# Data for crystals of space group P-6m2 that contain molybdenum: elastic constant C33, formation energy and elastic constant C12

Listed below are 15 crystals of space group P-6m2 that contain molybdenum with their elastic constant C33, formation energy and elastic constant C12. All values were computed with PBEsol using the unnamed code.

| crystal | C33 (GPa) | formation energy (eV/atom) | C12 (GPa) |
|---|---|---|---|
| WMo2C3 | 924.0 | -0.234 | 236 |
| V3MoN4 | 917.4 | -1.186 | 177 |
| CrMo3C2N2 | 866.0 | -0.374 | 195 |
| WMo7N8 | 810.6 | -0.583 | 223 |
| Ta3MoN4 | 810.6 | -1.124 | 200 |
| TaMo3N4 | 799.8 | -0.768 | 204 |
| Nb2Mo3N5 | 766.9 | -0.819 | 186 |
| Ta2MoN3 | 760.0 | -1.020 | 188 |
| NbMoN2 | 754.4 | -0.893 | 190 |
| Nb5MoN6 | 647.0 | -1.143 | 225 |
| Ru6WMo | 640.4 | -0.063 | 224 |
| Nb3MoN4 | 639.1 | -1.057 | 231 |
| ZrNb2MoN4 | 615.6 | -1.184 | 202 |
| TaPt6Mo | 471.8 | -0.492 | 214 |
| Mo2SbP | 375.8 | -0.253 | 112 |

- Of the crystals listed, Ru6WMo has the highest formation energy (-0.063 eV/atom) and V3MoN4 the lowest (-1.186 eV/atom).
- No trend linking formation energy to elastic constant C12 is evident in the data.
- Mean formation energy: -0.923 eV/atom for the 11 crystals that contain nitrogen, -0.261 eV/atom for the rest.